The minimum direct gaps in this table belong to 15 crystals that contain iron and result from calculations with G0W0@PBE in VASP. A separate PBEsol relaxation fixed the crystal structures before this step. The formula alone fixes the mean atomic mass, so this column does not come from the calculations.

| crystal | structure | minimum direct gap (eV) | mean atomic mass (u) |
|---|---|---|---|
| Ca2FeH6 | Fm-3m | 2.7 | 16 |
| CaMgFeH6 | F-43m | 2.6 | 14 |
| Sr2FeH6 | Fm-3m | 2.5 | 26 |
| SrMgFeH6 | F-43m | 2.5 | 19 |
| BaCaFeH6 | F-43m | 2.3 | 27 |
| BaSrFeH6 | F-43m | 2.3 | 32 |
| BaMgFeH6 | F-43m | 2.2 | 25 |
| TiFeTe | half-Heusler | 1.5 | 77 |
| Mg3FeS8 | R-3 | 1.4 | 32 |
| MgFePbH6 | F-43m | 1.3 | 33 |
| TaFeSb | half-Heusler | 1.1 | 120 |
| NbFeBi | half-Heusler | 1.0 | 119 |
| VFeSb | half-Heusler | 1.0 | 76 |
| Fe3RuC4 | R3 | 0.6 | 40 |
| FeAsCl | Pmn2_1 | 0.5 | 55 |

Sort the table by mean atomic mass, and the minimum direct gap mostly decreases along it. TaFeSb does not fit this tendency: its mean atomic mass is higher than that of FeAsCl (120 u against 55 u), yet its minimum direct gap is larger, 1.1 eV against 0.5 eV. If you average the minimum direct gap over the 8 crystals that contain hydrogen, you get 2.3 eV. For the remaining crystals you get 1.0 eV. Of all entries, Ca2FeH6 shows the largest minimum direct gap (2.7 eV) and FeAsCl the smallest (0.5 eV).